The table lists 13 films with (110) faces. For each, it gives the work function and surface energy. All values were calculated with PBEsol in VASP 6.6.1.

| crystal | crystal structure | film | work function (eV) | surface energy (J/m²) |
|---|---|---|---|---|
| HfTiCN(110) | P4/mmm | 4.5 Å | 2.823 | 1.736 |
| LuAlNiRe(110) | F-43m | 4.4 Å | 3.135 | 1.277 |
| SrAg2(110) | Imma | 10.1 Å | 3.200 | 0.862 |
| YRh(110) | CsCl type | 12.0 Å | 3.650 | 1.431 |
| ScZrCu2(110) | P4/mmm | 6.8 Å | 3.669 | 1.576 |
| KMnFeAs2(110) | Cmme | 7.3 Å | 3.679 | 1.044 |
| ZrSiGe(110) | F222 | 6.6 Å | 3.928 | 2.026 |
| TiPtGe(110) | half-Heusler | 6.3 Å | 4.357 | 2.160 |
| AlCuRu(110) | half-Heusler | 7.9 Å | 4.553 | 1.690 |
| Mn2AlCu(110) | Pmmm | 4.3 Å | 4.662 | 1.883 |
| CoNiSiGe(110) | Pmm2 | 6.7 Å | 4.800 | 1.307 |
| Ni2SiGe(110) | Pmm2 | 4.5 Å | 4.864 | 1.045 |
| NiPdSi2(110) | P4mm | 4.6 Å | 4.906 | 1.058 |

Among these crystals, TiPtGe(110) has the highest surface energy. SrAg2(110) has the lowest one. Compare the surface energy with the work function. No clear pattern appears.